Here we look at 10 films that contain lithium. For each one, the table gives the surface energy and mean nearest-neighbour distance, calculated with SevenNet-0 using SevenNet 0.13.0.

| crystal | crystal structure | film | surface energy (J/m²) | mean nearest-neighbour distance (Å) |
|---|---|---|---|---|
| LiHg3(0001) | P6_3/mmc | 12.0 Å | 0.16 | 3.068 |
| Li5Mg(10-10) | P-62m | 4.6 Å | 0.40 | 3.045 |
| BaLiBi(11-20) | P-6m2 | 12.1 Å | 0.48 | 3.044 |
| Li2Te(111) | antifluorite | 11.3 Å | 0.23 | 2.790 |
| LiMgSn(110) | half-Heusler | 6.7 Å | 0.41 | 2.722 |
| Li5Al4(10-10) | P-3m1 | 3.8 Å | 0.70 | 2.696 |
| Li2GaAu(110) | F-43m | 4.4 Å | 0.54 | 2.612 |
| Li2ClF(110) | P4/mmm | 7.1 Å | −0.07 | 2.161 |
| LiYO2(010) | P2_1/c | 9.1 Å | 1.25 | 1.981 |
| LiTaO3(0001) | R-3 | 14.5 Å | 0.27 | 1.964 |

Sorting the crystals by mean nearest-neighbour distance does not bring any order into the surface energy. In this table, the two properties are not clearly related.